### Table of maximum zone-centre phonon frequency without LO shift and density for crystals of space group Cmmm that contain selenium

All values in the following table come from MACE-MPA-0 calculations in MACE and give the maximum zone-centre phonon frequency without LO shift and density of 10 crystals of space group Cmmm that contain selenium.

```
crystal	max. phonon at Γ, no LO shift (cm⁻¹)	density (g/cm³)
TaBiSe2O2	547.4	8.0
TaSeO	543.2	9.1
Bi4TeSeO4	454.5	9.3
SrLi2TaNbSe7	320.8	5.5
VWSe4	230.1	7.0
TaNb3Se8	226.1	6.4
TaBiSe4	215.8	6.9
Ta2Se5	208.7	6.4
NbBiSe4	205.1	6.0
Mg6Te5Se	178.6	4.6
```

Bi4TeSeO4 shows the highest density in this set, 9.3 g/cm³, and Mg6Te5Se the lowest, 4.6 g/cm³. Sorting the table by density shows the maximum zone-centre phonon frequency without LO shift mostly rising with it, so crystals with a higher density usually have a higher maximum zone-centre phonon frequency without LO shift. The tendency does not hold for TaBiSe4 and SrLi2TaNbSe7. Although the density of TaBiSe4 is higher (6.9 g/cm³ against 5.5 g/cm³), its maximum zone-centre phonon frequency without LO shift is lower than that of SrLi2TaNbSe7 (215.8 cm⁻¹ against 320.8 cm⁻¹). For the 3 crystals that contain oxygen, the density averages 8.8 g/cm³, whereas the other crystals come to 6.1 g/cm³ on average.